# Calculated lattice parameter a, Poisson's ratio, elastic constant C44 and elastic constant C11 of crystals with the rock-salt structure

I used LAMMPS 22 Jul 2025 with rigid-ion Morse to calculate the lattice parameter a, Poisson's ratio, elastic constant C44 and elastic constant C11 for 7 crystals with the rock-salt structure. The table gives the values I obtained.

| crystal | a (Å) | Poisson's ratio | C44 (GPa) | C11 (GPa) |
|---|---|---|---|---|
| NiO | 4.190 | 0.250 | 116.8 | 346.6 |
| ZnO | 4.168 | 0.251 | 123.6 | 326.5 |
| MgO | 4.240 | 0.250 | 105.1 | 295.4 |
| CaO | 4.775 | 0.268 | 45.6 | 269.2 |
| CoO | 4.243 | 0.253 | 106.9 | 264.1 |
| SrO | 5.145 | 0.269 | 28.4 | 171.5 |
| BaO | 5.501 | 0.282 | 17.1 | 137.9 |

The crystals MgO 0.250, CaO 0.268, SrO 0.269, BaO 0.282 differ only in one element, which moves down a group. Along this series the Poisson's ratio increases every time. The elastic constant C11 and the Poisson's ratio mostly move in opposite directions: when the elastic constant C11 is higher, the Poisson's ratio is usually lower. I noticed at least one case that does not fit. With 326.5 GPa, the elastic constant C11 of ZnO is higher than the 295.4 GPa of MgO, but the Poisson's ratio of ZnO is higher, at 0.251 against 0.250.